Shortest interatomic distance and minimum direct gap of crystals that contain silicon

This entry collects the shortest interatomic distance and minimum direct gap of 13 crystals that contain silicon. All values come from r2SCAN calculations run in the unnamed plane-wave code.

| crystal | structure | shortest distance (Å) | minimum direct gap (eV) |
|---|---|---|---|
| SiO2 | P3_121 | 1.612 | 6.91 |
| SiO2 | P3_221 | 1.612 | 6.91 |
| SiO2 | P4_12_12 | 1.613 | 6.35 |
| ZrSiO4 | I4_1/amd | 1.624 | 5.46 |
| CaAlSiH | P3m1 | 1.733 | 1.45 |
| SiC | P6_3mc | 1.883 | 3.78 |
| SiC | zinc blende | 1.886 | 5.05 |
| SiS2 | Ibam | 2.134 | 3.61 |
| SiS2 | I-42d | 2.137 | 3.70 |
| ZnSiP2 | chalcopyrite | 2.256 | 1.55 |
| SiSe2 | Ibam | 2.284 | 2.43 |
| RuSi | P2_13 | 2.378 | 0.42 |
| Ca2Si | Fm-3m | 3.100 | 0.79 |

On the whole, the minimum direct gap runs against the shortest interatomic distance. Where the shortest interatomic distance is larger, the minimum direct gap is usually smaller. Compare SiS2 (I-42d) with CaAlSiH. The former has the larger shortest interatomic distance, 2.137 Å against 1.733 Å, but its minimum direct gap is larger, 3.70 eV against 1.45 eV. A mean shortest interatomic distance of 1.615 Å is found for the 4 crystals that contain oxygen, compared with 2.199 Å for all other entries.